This table holds calculated volume per atom and density for 17 crystals of space group P3m1. The method was SevenNet-0, run in SevenNet 0.13.0. Unlike the other columns, the mean atomic mass is fixed by the formula. It was not calculated.

```json
[
  {"crystal": "GaIn2Sb3", "mean atomic mass (u)": 110.77, "volume per atom (Å³)": 34.38, "density (g/cm³)": 5.351},
  {"crystal": "Cd2SnTeSe2", "mean atomic mass (u)": 104.85, "volume per atom (Å³)": 26.49, "density (g/cm³)": 6.572},
  {"crystal": "InCuAuPd", "mean atomic mass (u)": 120.44, "volume per atom (Å³)": 19.56, "density (g/cm³)": 10.223},
  {"crystal": "SiSn", "mean atomic mass (u)": 73.40, "volume per atom (Å³)": 27.17, "density (g/cm³)": 4.487},
  {"crystal": "ZnCd2SeS2", "mean atomic mass (u)": 72.22, "volume per atom (Å³)": 25.28, "density (g/cm³)": 4.743},
  {"crystal": "CrW2MoN4", "mean atomic mass (u)": 71.46, "volume per atom (Å³)": 10.01, "density (g/cm³)": 11.852},
  {"crystal": "CoNi2Pt2Si4", "mean atomic mass (u)": 75.42, "volume per atom (Å³)": 14.08, "density (g/cm³)": 8.893},
  {"crystal": "Cd4TeSe3", "mean atomic mass (u)": 101.77, "volume per atom (Å³)": 31.46, "density (g/cm³)": 5.371},
  {"crystal": "MgSiN2", "mean atomic mass (u)": 20.10, "volume per atom (Å³)": 11.18, "density (g/cm³)": 2.986},
  {"crystal": "MgZn2Sn3O6", "mean atomic mass (u)": 50.60, "volume per atom (Å³)": 16.39, "density (g/cm³)": 5.127},
  {"crystal": "Al2In2Sb2PN", "mean atomic mass (u)": 71.51, "volume per atom (Å³)": 25.40, "density (g/cm³)": 4.675},
  {"crystal": "TiWN", "mean atomic mass (u)": 81.90, "volume per atom (Å³)": 11.95, "density (g/cm³)": 11.386},
  {"crystal": "Si3SnO8", "mean atomic mass (u)": 27.58, "volume per atom (Å³)": 19.81, "density (g/cm³)": 2.311},
  {"crystal": "SrMg2CO", "mean atomic mass (u)": 32.85, "volume per atom (Å³)": 15.84, "density (g/cm³)": 3.444},
  {"crystal": "MgZn5O6", "mean atomic mass (u)": 37.27, "volume per atom (Å³)": 12.38, "density (g/cm³)": 4.999},
  {"crystal": "Y3Al2InN6", "mean atomic mass (u)": 43.30, "volume per atom (Å³)": 15.73, "density (g/cm³)": 4.570},
  {"crystal": "AlBPN", "mean atomic mass (u)": 20.69, "volume per atom (Å³)": 11.61, "density (g/cm³)": 2.960}
]
```

For CrW2MoN4, the density is 11.852 g/cm³. No other crystal here reaches that. At the other end stands Si3SnO8, with 2.311 g/cm³. The density tends to follow the mean atomic mass. It is mostly higher where the mean atomic mass is higher. GaIn2Sb3 is an exception. Its mean atomic mass is higher than that of CrW2MoN4, 110.77 u against 71.46 u. Yet its density is lower, 5.351 g/cm³ against 11.852 g/cm³. GaIn2Sb3 has the heavier atoms, yet it is the less dense of the two. Its atoms take up more room: 34.38 Å³ per atom against 10.01 Å³ for CrW2MoN4. That accounts for it, since density is mean atomic mass over volume per atom. The tendency fails for SiSn and MgZn2Sn3O6 too. With 73.40 u against 50.60 u, SiSn has the higher mean atomic mass. Its density, 4.487 g/cm³, is lower than the 5.127 g/cm³ found for MgZn2Sn3O6. SiSn is less dense than MgZn2Sn3O6 despite its heavier atoms. The explanation lies in the room they take. Each atom of SiSn occupies 27.17 Å³. Each atom of MgZn2Sn3O6 occupies 16.39 Å³. Since density is mass per atom over volume per atom, this settles it.